The table below lists the change in volume per atom, maximum atomic spin moment and gap between filled and empty levels of 11 point defects in crystals that contain zirconium, all calculated with r2SCAN+rVV10 in the unnamed plane-wave code.

```
crystal     crystal structure                      defect  change in volume (%)  max. spin moment of an atom (μB)  gap between filled and empty levels (eV)
Zr2HfTiO8                C222                       25% V                -2.834                               0.8                                      1.01
ZrS2                CdI2 type   W-doped, cell of 27 atoms                -2.336                               1.1                                      0.00
ZrTiO4                   P2/c   V-doped, cell of 36 atoms                -1.921                               0.7                                      1.14
Zr2AuIrSn2                R3m  Fe-doped, cell of 24 atoms                -0.808                               1.7                                      0.00
ZrPtTeS3                 P3m1   V-doped, cell of 24 atoms                -0.096                               1.3                                      0.00
ZrO2                 P4_2/nmc  Ir-doped, cell of 48 atoms                 0.350                               0.6                                      1.00
BaZr2SnO6                Pmm2  Bi-doped, cell of 40 atoms                 0.490                               0.2                                      0.74
Ba4Zr3O10              I4/mmm  Cs-doped, cell of 34 atoms                 1.298                               0.3                                      0.00
BaZrO3                 I4/mcm   Y-doped, cell of 40 atoms                 1.673                               0.1                                      0.00
ZrSiO4               I4_1/amd  Sb-doped, cell of 36 atoms                 4.211                               0.1                                      0.08
ZrP2S6                 P4_2/m  Pb-doped, cell of 36 atoms                 5.383                               0.4                                      0.68
```

For the 7 crystals in the table that contain oxygen, the maximum atomic spin moment averages 0.4 μB. The other crystals have a mean maximum atomic spin moment of 1.1 μB. There is a general tendency in the table for the change in volume per atom to decrease as the maximum atomic spin moment increases. Not every pair follows the trend. Compare Fe-doped Zr2AuIrSn2 and Zr2HfTiO8 with 25% V: the maximum atomic spin moment is 1.7 μB for Fe-doped Zr2AuIrSn2 and 0.8 μB for Zr2HfTiO8 with 25% V, while the change in volume per atom is -0.808 % and -2.834 %, so here the change in volume per atom is larger for the crystal whose maximum atomic spin moment is larger.